**Formation energy, mean nearest-neighbour distance and density for a set of crystals that contain molybdenum**

This table holds calculated formation energy, mean nearest-neighbour distance and density for 12 crystals that contain molybdenum. The method is PBE, the program CP2K 2026.2. Unlike the other columns, the mean atomic mass comes from the formula alone.

| crystal | structure | formation energy (eV/atom) | mean nearest-neighbour distance (Å) | density (g/cm³) | mean atomic mass (u) |
|---|---|---|---|---|---|
| MoPb2 | P6_222 | 0.75 | 2.99 | 12.38 | 170 |
| TaMo4 | R-3m | 0.30 | 2.70 | 11.16 | 113 |
| AlWMo2 | Imm2 | −0.05 | 2.67 | 10.66 | 101 |
| RuMo | R-3m | 0.13 | 2.76 | 10.95 | 99 |
| TaW2MoCN3 | P3m1 | −0.51 | 2.17 | 13.89 | 87 |
| NiMo2 | fluorite | 0.69 | 2.49 | 8.74 | 84 |
| NbAlMo2 | Heusler | −0.04 | 2.75 | 8.06 | 78 |
| HfTiWMoSi4 | Pm | −0.29 | 2.62 | 8.27 | 77 |
| WMoC2 | P-6m2 | −0.22 | 2.20 | 12.05 | 76 |
| Ti2WMoCN | Pmm2 | −0.62 | 2.04 | 8.79 | 67 |
| W3MoO12 | P4mm | −2.13 | 1.82 | 6.11 | 52 |
| Li6MoSiO8 | Pm | −2.28 | 1.80 | 2.76 | 18 |

As a rule, where the formation energy is higher, the mean nearest-neighbour distance is larger too. Exceptions exist. For NiMo2, the formation energy is 0.69 eV/atom and the mean nearest-neighbour distance 2.49 Å, for NbAlMo2 they are −0.04 eV/atom and 2.75 Å, so the formation energy of NiMo2 is higher while its mean nearest-neighbour distance is smaller. The mean nearest-neighbour distance is largest for MoPb2 and smallest for Li6MoSiO8, at 2.99 Å and 1.80 Å.